Below you will find 6 point defects in crystals that contain nitrogen, each with its gap between filled and empty levels, outward shift of the neighbours, maximum shift of a host atom and defect formation energy as calculated in the unnamed code with r2SCAN.

| crystal | crystal structure | defect | gap between filled and empty levels (eV) | mean outward shift of neighbours (Å) | max. shift of a host atom (Å) | defect formation energy (eV) |
|---|---|---|---|---|---|---|
| Al2GaInN4 | P-42m | Al-on-In antisite, cell of 32 atoms | 2.50 | −0.197 | 0.197 | −3.30 |
| Hf3Ge3N8 | Imm2 | Ge vacancy (5-fold site), cell of 27 atoms | 1.58 | 0.559 | 0.742 | 3.45 |
| Sc3AlN4 | Cmmm | N vacancy (next to 1 Al and 5 Sc), cell of 31 atoms | 0.00 | 0.066 | 0.137 | 4.05 |
| Sc3GaN4 | P4/mmm | Ga-on-Sc antisite (site 2 of 2), cell of 32 atoms | 0.96 | −0.016 | 0.032 | 4.51 |
| YSc4N5 | C2/m | Y vacancy, cell of 49 atoms | 0.00 | 0.122 | 0.135 | 9.17 |
| Sc6InN7 | C2/m | Sc vacancy (site 3 of 3), cell of 41 atoms | 0.00 | 0.151 | 0.158 | 10.15 |

There is a tendency for a larger gap between filled and empty levels to go with a lower defect formation energy. It is a tendency, not a strict rule. An example that does not fit is the Ga-on-Sc antisite in Sc3GaN4, whose gap between filled and empty levels of 0.96 eV is larger than the 0.00 eV of the N vacancy in Sc3AlN4, while its defect formation energy, at 4.51 eV, is higher than the 4.05 eV of the N vacancy in Sc3AlN4. The Sc vacancy in Sc6InN7 has the highest defect formation energy in the table, at 10.15 eV. The lowest defect formation energy belongs to the Al-on-In antisite in Al2GaInN4, at −3.30 eV. The defects are neutral, and their energies refer to atoms exchanged with the pure elements.